**Comparison of point defects in crystals that contain bismuth by defect formation energy and maximum shift of a host atom**

All values below come from PET-OMat-S+D3(BJ) calculations in UPET and give the defect formation energy and maximum shift of a host atom of 10 point defects in crystals that contain bismuth.

```
crystal,crystal structure,defect,defect formation energy (eV),max. shift of a host atom (Å)
BiSbS3,P2_1/m,"Li interstitial, cell of 31 atoms",-1.51,0.24
Bi4Se3,R-3m,"Bi vacancy (next to 6 Se), cell of 27 atoms",0.38,0.26
MnBi2Te4,–,"Bi-on-Mn antisite, sheet, cell of 28 atoms",0.44,0.31
BiSb3Te3Se3,R3m,"Sb-on-Se antisite (next to 3 Bi and 3 Sb), cell of 30 atoms",1.22,0.13
BiSb3Te6,–,"Te vacancy (site 1 of 6), sheet, cell of 19 atoms",1.32,0.18
BiSbTe3,R3m,"Sb vacancy, cell of 34 atoms",1.34,0.13
BiSbTe2Se,P1,"Se vacancy (next to 2 Bi and 1 Sb), cell of 29 atoms",1.68,0.24
Bi2Sb2Te3Se3,R3m,"Te interstitial, cell of 31 atoms",1.97,1.09
YPtBi,half-Heusler,"Y vacancy, cell of 23 atoms",4.41,0.11
Bi2SeO5,Aem2,"Se vacancy, cell of 31 atoms",6.25,1.06
```

The defect formation energy ranges from -1.51 eV for the Li interstitial in BiSbS3 to 6.25 eV for the Se vacancy in Bi2SeO5. In this set, defect formation energies do not follow maximum shifts of a host atom in any clear way. Splitting the table gives a mean defect formation energy of 1.00 eV for the 6 crystals that contain antimony and 2.87 eV for the rest. The defect energies use the pure elements as the source and sink of atoms. The defects themselves are neutral.